## Electron affinity, mean nearest-neighbour distance, surface energy and ionisation energy of films with (110) faces: calculated values

The electron affinity, mean nearest-neighbour distance, surface energy and ionisation energy of 10 films with (110) faces were obtained from PBEsol calculations performed with GPAW and are collected in the table.

\begin{tabular}{lrrrrrr}
\hline
crystal & crystal structure & film & electron affinity (eV) & mean nearest-neighbour distance (Å) & surface energy (J/m²) & ionisation energy (eV) \\
\hline
MgGeP2(110) & I-42d & 4.1 Å & 4.305 & 2.293 & 0.7 & 5.64 \\
SnO2(110) & rutile & 13.5 Å & 6.712 & 2.027 & 1.2 & 7.56 \\
CsCl(110) & CsCl type & 17.2 Å & 0.934 & 3.492 & 0.2 & 5.45 \\
GaInS3(110) & C2/m & 11.0 Å & 5.333 & 2.315 & 0.6 & 5.64 \\
GeO2(110) & I-42d & 9.0 Å & 5.992 & 1.739 & 1.5 & 8.14 \\
LiI(110) & rock salt & 8.5 Å & 2.125 & 2.767 & 0.2 & 5.84 \\
YAsO4(110) & I4\_1/amd & 10.0 Å & 4.162 & 1.804 & 0.9 & 7.65 \\
BAs(110) & zinc blende & 11.8 Å & 5.053 & 2.041 & 1.7 & 5.12 \\
Si3GeC2(110) & C222\_1 & 9.1 Å & 4.294 & 2.006 & 1.4 & 4.68 \\
Sn2SeS3(110) & Imm2 & 15.7 Å & 5.350 & 2.562 & 0.4 & 5.87 \\
\hline
\end{tabular}

Crystals with a larger mean nearest-neighbour distance tend to have a lower surface energy. A departure from this tendency is seen for BAs(110) and YAsO4(110). Although the mean nearest-neighbour distance of BAs(110) (2.041 Å) is larger than that of YAsO4(110) (1.804 Å), its surface energy is higher, at 1.7 J/m² against 0.9 J/m². The mean nearest-neighbour distance ranges from 1.739 Å for GeO2(110) to 3.492 Å for CsCl(110).